This table gives calculated maximum gap near the Fermi level and change in volume per atom for 8 point defects in crystals that contain arsenic. The calculations used PBE and were run in Quantum ESPRESSO.

| crystal | crystal structure | defect | max. gap near the Fermi level (eV) | change in volume (%) |
|---|---|---|---|---|
| Al2Ga2AsP3 | Amm2 | 25% Cd | 1.03 | 2.67 |
| Ga4As3P | P-43m | S-doped, cell of 32 atoms | 0.31 | 1.29 |
| B2SbAs | P-4m2 | 10% Ge | 0.85 | -0.01 |
| AlAs | zinc blende | Zn-doped, cell of 32 atoms | 1.46 | -0.08 |
| Al5As4P | R3m | S-doped, cell of 40 atoms | 1.03 | -0.13 |
| Al5SbAs4 | R3m | S-doped, cell of 30 atoms | 0.25 | -0.24 |
| Tl3AsO4 | P6_3 | Si-doped, cell of 32 atoms | 2.49 | -3.44 |
| AlGa2AsP2 | Imm2 | N-doped, cell of 30 atoms | 1.02 | -3.89 |

Of the crystals listed, Al2Ga2AsP3 with 25% Cd has the largest change in volume per atom, at 2.67 %, and N-doped AlGa2AsP2 has the smallest, at -3.89 %. No clear relation between the change in volume per atom and the maximum gap near the Fermi level is apparent in this table.